### A table of crystals that contain sulfur with their maximum zone-centre phonon frequency without LO shift, volume per atom, elastic constant C12 and density

For 10 crystals that contain sulfur, the table gives the maximum zone-centre phonon frequency without LO shift, volume per atom, elastic constant C12 and density. These are calculated values, obtained with PET-OMAD-S in UPET.

| crystal | structure | max. phonon at Γ, no LO shift (cm⁻¹) | volume per atom (Å³) | C12 (GPa) | density (g/cm³) |
|---|---|---|---|---|---|
| ZrS2 | fluorite | 257.18 | 19.61 | 69.6 | 4.385 |
| InBiS2 | P3m1 | 307.89 | 37.15 | 19.9 | 4.334 |
| VCu3S4 | I-42m | 431.78 | 17.21 | 86.3 | 4.461 |
| Re3Bi2S3 | P-62m | 403.35 | 19.04 | 149.6 | 11.697 |
| ZnCd2S3 | P3m1 | 323.39 | 22.83 | 46.9 | 4.683 |
| Zn2PbSe2S | P-3m1 | 222.44 | 20.40 | 54.8 | 7.164 |
| Zn3Hg3TeS5 | P3m1 | 327.13 | 23.55 | 48.4 | 6.381 |
| Y2CdS4 | I-42d | 330.59 | 23.51 | 8.5 | 4.222 |
| Ga2TeS | R-3m | 157.25 | 20.96 | 51.3 | 5.924 |
| HgS | P6_3mc | 285.80 | 25.32 | 53.8 | 7.629 |

The elastic constant C12 is highest for Re3Bi2S3, at 149.6 GPa, and lowest for Y2CdS4, at 8.5 GPa. As a rule of thumb, a higher elastic constant C12 goes with a smaller volume per atom in this table, with some exceptions. HgS and ZnCd2S3 go against this. Although HgS has the higher elastic constant C12 of the two (53.8 GPa and 46.9 GPa), its volume per atom of 25.32 Å³ is larger than the 22.83 Å³ of ZnCd2S3.